### Crystals of three elements: calculated band gap and effective electron mass

This table collects the band gap and effective electron mass of 10 crystals of three elements. Each value was calculated in SIESTA 5.4.2 with RPBE. All calculations start from structures relaxed beforehand with PBEsol.

```
crystal,band gap (eV),electron mass (mₑ)
CsPd2O3 (R-3m),0.48,3.99
Na2LiS3 (Amm2),0.60,0.35
In5SbP4 (I-4),0.65,0.05
Sc3BN4 (Pm),0.73,0.89
GaCuO2 (P6_3/mmc),1.07,0.46
SrSnO3 (Pnma),1.98,0.41
LiAsO3 (R-3c),2.58,0.44
CaSnO3 (R-3),3.28,0.40
Ge3CO8 (C2),3.55,0.54
LaLuO3 (P2_1/m),4.05,1.50
```

No clear trend connects the band gap with the effective electron mass among these crystals. With 3.99 mₑ, the effective electron mass of CsPd2O3 is the largest in the table. That of In5SbP4, 0.05 mₑ, is the smallest.